### Table of mean nearest-neighbour distance, formation energy and density for crystals that contain silicon

The table below lists the mean nearest-neighbour distance, formation energy and density of 18 crystals that contain silicon, calculated with PBEsol in VASP. No calculation is needed for the mean atomic mass, which is fixed by the formula of each crystal.

| crystal | mean nearest-neighbour distance (Å) | mean atomic mass (u) | formation energy (eV/atom) | density (g/cm³) |
|---|---|---|---|---|
| TaSi2 (Fddd) | 2.544 | 79 | -0.541 | 9.1 |
| Co2NiPdSi8 (C2/m) | 2.303 | 42 | -0.500 | 5.3 |
| Si7SnC8 (R3m) | 1.893 | 26 | -0.066 | 3.9 |
| VWSi3Ge (Amm2) | 2.575 | 65 | -0.391 | 8.1 |
| Ta2W2Si7Ge (Imm2) | 2.632 | 83 | -0.430 | 9.8 |
| ZrVSi4 (P2/c) | 2.508 | 42 | -0.556 | 4.9 |
| ZnCr4SiC2 (P-6m2) | 2.093 | 41 | -0.175 | 6.4 |
| VCo4Ni3Si4 (Pm) | 2.303 | 48 | -0.531 | 7.4 |
| Nb2CrSi6 (C222) | 2.501 | 45 | -0.541 | 5.5 |
| Si2Ge3Sn (Cc) | 2.438 | 65 | 0.044 | 4.6 |
| MnCoSiGe (P2_1) | 2.323 | 54 | -0.389 | 7.7 |
| Si5Ge5Sn2 (Pm) | 2.425 | 62 | 0.083 | 4.4 |
| SiSe2 (P3_121) | 2.303 | 62 | -0.298 | 4.2 |
| Ta2NbSi6 (C222) | 2.566 | 69 | -0.609 | 8.0 |
| NiPdSi2 (Pmc2_1) | 2.326 | 55 | -0.597 | 7.0 |
| Si12Ge3C (Pm) | 2.244 | 35 | 0.113 | 3.1 |
| Hf2SiGeO8 (P3m1) | 1.759 | 49 | -2.686 | 3.4 |
| Si7Pb (R3m) | 2.380 | 50 | 0.181 | 3.8 |

Where a crystal has a larger mean nearest-neighbour distance than another, its density is in most cases higher as well. An exception is found for Si7Pb and ZnCr4SiC2: Si7Pb has the larger mean nearest-neighbour distance of the two (2.380 Å against 2.093 Å), yet its density is lower (3.8 g/cm³ against 6.4 g/cm³). In terms of density, Ta2W2Si7Ge comes out on top with 9.8 g/cm³, and Si12Ge3C at the bottom with 3.1 g/cm³.

Calculations of this type do not establish that the crystals can be made, and a number of them exist only on paper.